The maximum atomic spin moment and gap between filled and empty levels of point defects in crystals that contain oxygen

Listed are 10 point defects in crystals that contain oxygen with their maximum atomic spin moment and gap between filled and empty levels, each calculated with r2SCAN0 in the unnamed code. Before these calculations, the structures were relaxed with PBE.

<table>
<tr><th>crystal</th><th>crystal structure</th><th>defect</th><th>max. spin moment of an atom (μB)</th><th>gap between filled and empty levels (eV)</th></tr>
<tr><td>AlGaIn2O6</td><td>R3</td><td>Hg-doped, cell of 40 atoms</td><td>0.18</td><td>0.00</td></tr>
<tr><td>CaCrO4</td><td>I4_1/amd</td><td>Cr-on-Ca antisite, cell of 36 atoms</td><td>2.85</td><td>2.11</td></tr>
<tr><td>Ba2HfTiO6</td><td>Amm2</td><td>N-doped, cell of 40 atoms</td><td>0.66</td><td>3.67</td></tr>
<tr><td>Sc2P3H3O9</td><td>P6_3/m</td><td>H vacancy, cell of 33 atoms</td><td>0.11</td><td>4.60</td></tr>
<tr><td>TiSiO4</td><td>P2</td><td>Sb-doped, cell of 36 atoms</td><td>0.17</td><td>3.01</td></tr>
<tr><td>Li2PdO2</td><td>Immm</td><td>6.25% N</td><td>0.55</td><td>3.27</td></tr>
<tr><td>SiO2</td><td>C2</td><td>Ga-doped, cell of 24 atoms</td><td>0.24</td><td>1.04</td></tr>
<tr><td>CsNaH2O2</td><td>Pm</td><td>Na vacancy, cell of 47 atoms</td><td>0.29</td><td>1.02</td></tr>
<tr><td>Al2O3</td><td>Pbcn</td><td>Al vacancy, cell of 39 atoms</td><td>0.68</td><td>1.03</td></tr>
<tr><td>Lu2TaNbO8</td><td>P2</td><td>Lu vacancy (site 1 of 2), cell of 23 atoms</td><td>0.57</td><td>2.14</td></tr>
</table>

Across these crystals, the maximum atomic spin moment gives no clear indication of the gap between filled and empty levels. No crystal in the table exceeds the gap between filled and empty levels of the H vacancy in Sc2P3H3O9 (4.60 eV), and none falls below that of Hg-doped AlGaIn2O6 (0.00 eV).